Below are 17 point defects in crystals that contain germanium. The change in volume per atom and distance to the site's neighbours shown for them are PBE results from GPAW 26.7.0.

```
crystal,crystal structure,defect,change in volume (%),mean distance to neighbours (Å)
TiPtGe,half-Heusler,"Bi-doped, cell of 24 atoms",2.746,2.716
BeGeAs2,R3m,"Ga-doped, cell of 28 atoms",2.942,2.491
Si3Ge7,R3m,"P-doped, cell of 40 atoms",0.370,2.468
Si5Ge6Sn,Pmm2,"Sb-doped, cell of 24 atoms",2.564,2.719
Si3Ge2,C2/m,8.33% B,-4.594,2.094
Nb3Ge,Pm-3n,"Bi-doped, cell of 32 atoms",1.693,2.986
Si5Ge3SnC3,P3m1,"P-doped, cell of 36 atoms",-1.376,2.280
Ge7Sn3,Cm,16.7% Sb,1.267,2.781
Ge,P6_3/mmc,"2.78% N, −2% biaxial strain in the (0001) plane",-1.547,2.127
SiGe4,R-3m,"As-doped, cell of 30 atoms",1.126,2.538
WGe2,I4/mmm,11.1% Ta,0.705,2.754
Na2Al2SiGe,P4mm,"Zr-doped, cell of 24 atoms",0.046,3.267
Ge5Sn3,P3m1,5% P,-0.167,2.532
Si3GeSn4,Pm,25% Sb,1.739,2.762
Si4Ge3,Cm,12.5% P,-0.473,2.405
Si7GeSn2,Cm,3.57% B,-2.328,2.187
Si3Ge,R3m,"B-doped, +4.5% biaxial strain in the (0001) plane, cell of 28 atoms",-1.625,2.183
```

Ga-doped BeGeAs2 has the largest change in volume per atom here, 2.942 %. Si3Ge2 with 8.33% B has the smallest, -4.594 %. The change in volume per atom and the distance to the site's neighbours tend to move together. A larger change in volume per atom usually comes with a larger distance to the site's neighbours. There can be exceptions. Not every pair follows this. For Ga-doped BeGeAs2, the change in volume per atom is 2.942 %, above the 0.046 % of Zr-doped Na2Al2SiGe. But the distance to the site's neighbours of Ga-doped BeGeAs2 is 2.491 Å, which is smaller than the 3.267 Å of Zr-doped Na2Al2SiGe.